A table of minimum direct gaps for crystals that contain aluminium

We calculated the minimum direct gaps of 6 crystals that contain aluminium with PBEsol, using VASP 6.6.1. The results are shown in the table below. The crystal structures used here were relaxed beforehand with a different method, PBE. The mean atomic mass is given for reference. It follows from the formula and is not something the calculations produce.

| crystal | structure | mean atomic mass (u) | minimum direct gap (eV) |
|---|---|---|---|
| TaAlO4 | Pbcn | 45 | 3.3 |
| K2AlAgCl6 | Fm-3m | 43 | 2.1 |
| AlAsO4 | P3_121 | 28 | 3.7 |
| NbAlFe2 | Heusler | 58 | 0.2 |
| YAl3N4 | C2/m | 28 | 2.1 |
| AlInAsP | Pmm2 | 62 | 0.8 |

The minimum direct gap spans a range from 0.2 eV for NbAlFe2 up to 3.7 eV for AlAsO4. These are the smallest and largest values in the table. In this table, a higher mean atomic mass mostly comes with a smaller minimum direct gap. We should read this as a tendency, since not every pair of crystals follows it. We can see an exception when we compare TaAlO4 with YAl3N4. TaAlO4 has the higher mean atomic mass (45 u against 28 u), and yet its minimum direct gap of 3.3 eV is larger than the 2.1 eV of YAl3N4.